Table lists 10 films that contain tin with surface energy and mean nearest-neighbour distance, calculated with MACE-MPA-0 in MACE 0.3.16.

```
crystal         crystal structure    film  surface energy (J/m²)  mean nearest-neighbour distance (Å)
SnSiO4(100)                Pmn2_1   4.5 Å                   1.27                                1.742
TiSnO4(100)                Pmn2_1   7.7 Å                   1.55                                1.931
SnGeSiC(11-20)                R3m   3.7 Å                   0.85                                2.012
CoCuSn2(11-20)              P-3m1   4.0 Å                   0.92                                2.493
Ni2CuSn(001)                 Cmcm   8.6 Å                   1.17                                2.561
CuPtSn2(010)                 Pnnm   3.6 Å                   0.67                                2.647
RhSn(001)                   P2_13   7.6 Å                   0.92                                2.674
AuPdSn8(010)                 C222  11.5 Å                   0.35                                2.817
AuSn(10-10)             NiAs type   7.6 Å                   0.48                                2.825
LaAu2Sn(110)              Heusler  10.3 Å                   0.69                                3.031
```

Range of surface energy: from 0.35 J/m² for AuPdSn8(010) to 1.55 J/m² for TiSnO4(100). Where the surface energy is higher, the mean nearest-neighbour distance is mostly smaller. Ni2CuSn(001) vs SnGeSiC(11-20): the surface energy of Ni2CuSn(001) is higher (1.17 J/m² vs 0.85 J/m²), its mean nearest-neighbour distance larger (2.561 Å vs 2.012 Å). Contrary to the trend. Mean surface energy: 0.51 J/m² for the 3 crystals that contain gold, 1.05 J/m² for the others.